### Calculated values of formation energy and effective hole mass for crystals that contain indium

Using LDA in Quantum ESPRESSO 7.5, we calculate the formation energy and effective hole mass for each of 12 crystals that contain indium. The table shows the values.

| crystal | formation energy (eV/atom) | hole mass (mₑ) |
|---|---|---|
| AlInO3 (R3c) | -2.63 | 2.6 |
| ScGa2InO6 (P-6m2) | -2.57 | 2.6 |
| GaInO3 (P6_3/mmc) | -2.07 | 1.6 |
| Sc4InN5 (R-3m) | -1.85 | 0.4 |
| ScInN2 (Pmmn) | -1.15 | 0.5 |
| ScGaInN3 (P2_1) | -0.96 | 3.6 |
| ScGaInN3 (C2/m) | -0.83 | 0.5 |
| AlGaIn4N6 (P3m1) | -0.49 | 0.2 |
| Al2InAsP2 (P3m1) | -0.41 | 0.2 |
| Ga3InP4 (P-4m2) | -0.34 | 0.2 |
| Ga2In3As2P3 (Imm2) | -0.25 | 0.1 |
| GaIn5P6 (Pm) | -0.23 | 0.1 |

The formation energy ranges from -2.63 eV/atom for AlInO3 to -0.23 eV/atom for GaIn5P6. Sorting the rows by effective hole mass shows that the formation energy mostly drops along the way, so a larger effective hole mass tends to mean a lower formation energy.

ScGaInN3 (P2_1) and GaInO3 go against this tendency: ScGaInN3 (P2_1) has the larger effective hole mass (3.6 mₑ against 1.6 mₑ), yet its formation energy is higher, -0.96 eV/atom against -2.07 eV/atom. The 3 crystals that contain oxygen have a mean formation energy of -2.42 eV/atom, the others one of -0.72 eV/atom.